For 11 crystals that contain zinc, the density and minimum optical phonon frequency were calculated with r2SCAN+rVV10 using the unnamed code, and the results are collected in the table below.

```
crystal    structure  density (g/cm³)  min. optical phonon at Γ (cm⁻¹)
MgZnSn2O6         R3              6.2                            133.0
MgHf2ZnO6         R3              7.9                            119.4
Ti2ZnSn         Pmmm              6.9                            116.7
CaZnO2          P3m1              4.0                            106.3
ZnSn3O4         I4mm              6.1                             90.6
ScZnInO4         R3m              5.5                             82.1
ZnCoSe2        P-4m2              5.4                             75.2
ZnPb3O4         I4mm              8.3                             66.6
ZnHg2SeS2       P3m1              6.9                             16.4
ZnGe2SnO5       P3m1              5.2                             16.2
ZnMoO4        I4_1/a              5.7                            -45.4
```

The highest density in the table belongs to ZnPb3O4 (8.3 g/cm³). The lowest density belongs to CaZnO2 (4.0 g/cm³). There is no evident trend linking the minimum optical phonon frequency to the density across these entries.

Where the table shows a negative frequency, the mode is in fact imaginary. This means the structure in question is not stable in its present form. Calculations of this sort leave open whether each of these crystals can be made. Some have so far existed only on paper.